Each of the 10 sheets that contain molybdenum below is given with its mean nearest-neighbour distance, electron affinity and ionisation energy. These were calculated with r2SCAN+D3(BJ) in VASP.

```
crystal            form  mean nearest-neighbour distance (Å)  electron affinity (eV)  ionisation energy (eV)
WMoS4      single layer                                 2.40                     4.2                    6.01
Mo2TeSe2S      2 layers                                 2.49                     4.1                    5.47
WMoTeSe3       2 layers                                 2.56                     3.7                    4.72
MoTeSe         3 layers                                 2.60                     3.9                    5.02
MoS2           2 layers                                 2.40                     4.3                    5.64
MoTe4Br    single layer                                 2.76                     4.0                    5.34
Mo2Se3S        2 layers                                 2.46                     3.9                    5.09
Mo2TeS3    single layer                                 2.45                     4.0                    5.58
MoSeS          2 layers                                 2.44                     4.1                    5.44
WMoTe2S2   single layer                                 2.51                     3.8                    5.22
```

A larger electron affinity goes with a higher ionisation energy in most cases here. One exception is MoSeS against Mo2TeS3. MoSeS has the larger electron affinity (4.1 eV against 4.0 eV), but its ionisation energy is lower: 5.44 eV against 5.58 eV. Of these crystals, MoS2 has the largest electron affinity, at 4.3 eV. WMoTeSe3 has the smallest electron affinity, at 3.7 eV.